Calculated formation energy, volume per atom and density for crystals of space group I4mm

For 16 crystals of space group I4mm I computed the formation energy, volume per atom and density using PET-OMAD-S as implemented in UPET. The values are collected below. The mean atomic mass is determined by the formula and is not a computed result.

| crystal | formation energy (eV/atom) | volume per atom (Å³) | mean atomic mass (u) | density (g/cm³) |
|---|---|---|---|---|
| CdSnPbTe3 | -0.30 | 30.51 | 136.9 | 7.4 |
| Pt4SiGe3 | -0.47 | 15.44 | 128.3 | 13.8 |
| CuAgAu | 0.00 | 14.99 | 122.8 | 13.6 |
| Cs2SnI5Br | -1.13 | 41.75 | 122.1 | 4.9 |
| La2Sc2SiPb | -0.54 | 26.59 | 100.5 | 6.3 |
| InCuAg | 0.04 | 16.46 | 95.4 | 9.6 |
| La2Sc2SiSn | -0.62 | 26.24 | 85.8 | 5.4 |
| La2Sc2SiGe | -0.66 | 24.54 | 78.1 | 5.3 |
| Zr3Hf3WN7 | -1.66 | 11.33 | 77.9 | 11.4 |
| Zr2Hf2Si4Se3S | -1.17 | 17.44 | 76.7 | 7.3 |
| SnP | -0.07 | 21.58 | 74.8 | 5.8 |
| MgSnPbS3 | -0.78 | 22.81 | 74.4 | 5.4 |
| Cu8SiGe3 | 0.00 | 13.15 | 62.9 | 7.9 |
| ZrHfSiN3 | -1.24 | 10.56 | 56.6 | 8.9 |
| Ti6TaNb5Al12 | -0.33 | 16.10 | 52.4 | 5.4 |
| K4Li4TeS3 | -1.19 | 23.13 | 34.0 | 2.4 |

In this set the volume per atom is smallest for ZrHfSiN3 (10.56 Å³) and largest for Cs2SnI5Br (41.75 Å³). Crystals with a higher density mostly have a smaller volume per atom, though not without exceptions. Compare CdSnPbTe3 with MgSnPbS3: the first has the higher density (7.4 g/cm³ against 5.4 g/cm³) and still the larger volume per atom (30.51 Å³ against 22.81 Å³). CdSnPbTe3 has the larger volume per atom of the two and is still denser than MgSnPbS3. The reason is that its atoms are heavier on average: 136.9 u against 74.4 u. Another case that does not fit is Pt4SiGe3 compared with ZrHfSiN3. The density of Pt4SiGe3 is higher (13.8 g/cm³ for Pt4SiGe3, 8.9 g/cm³ for ZrHfSiN3), while its volume per atom is larger (15.44 Å³ for Pt4SiGe3, 10.56 Å³ for ZrHfSiN3). Pt4SiGe3 is denser than ZrHfSiN3 despite its larger volume per atom, because its atoms weigh more on average (128.3 u against 56.6 u). Along La2Sc2SiGe 24.54 Å³, La2Sc2SiSn 26.24 Å³, La2Sc2SiPb 26.59 Å³, each step down the group raises the volume per atom. Mean volume per atom: 28.58 Å³ over the 5 crystals that contain tin, 17.25 Å³ over the rest.